The values of maximum atomic spin moment and change in volume per atom in this table are calculated, not measured. They come from r2SCAN+rVV10 runs in the unnamed plane-wave code for 16 gallium-doped crystals.

| crystal | crystal structure | defect | max. spin moment of an atom (μB) | change in volume (%) |
|---|---|---|---|---|
| NbAlCo2 | Heusler | Ga-doped, cell of 32 atoms | 1.19 | -0.098 |
| MnCo2Sn | Heusler | Ga-doped, cell of 32 atoms | 3.48 | -1.545 |
| SiC2N4 | Pn-3m | Ga-doped, cell of 56 atoms | 0.29 | -4.652 |
| CaTiGeO5 | C2/c | Ga-doped, cell of 32 atoms | 0.28 | 1.158 |
| AlFeCo2 | Heusler | Ga-doped, cell of 32 atoms | 2.95 | 0.062 |
| BiFeO3 | R3c | Ga-doped, cell of 40 atoms | 3.90 | -0.151 |
| In2Ge2O7 | Fd-3m | Ga-doped, cell of 44 atoms | 0.07 | 0.672 |
| Ti3Pb2O8 | C2/m | Ga-doped, cell of 26 atoms | 0.36 | -0.531 |
| PbO2 | Pbcn | Ga-doped, cell of 24 atoms | 0.48 | -2.729 |
| MnCo2Si | Heusler | Ga-doped, cell of 32 atoms | 3.13 | 0.483 |
| SiO2 | I-42d | Ga-doped, cell of 48 atoms | 0.13 | 1.571 |
| Co | hcp | Ga-doped, cell of 36 atoms | 1.84 | 1.097 |
| TiNiO3 | R-3 | Ga-doped, cell of 40 atoms | 1.59 | 0.032 |
| Ca2SnO4 | Pbam | Ga-doped, cell of 56 atoms | 0.13 | -0.773 |
| Co3Si | P6_3/mmc | Ga-doped, cell of 24 atoms | 1.43 | 5.375 |
| In2Si2O7 | C2/m | Ga-doped, cell of 44 atoms | 0.37 | 1.614 |

Ga-doped Co3Si has the largest change in volume per atom in the table, at 5.375 %. Ga-doped SiC2N4 has the smallest, at -4.652 %. These data show no clear trend of maximum atomic spin moment with change in volume per atom.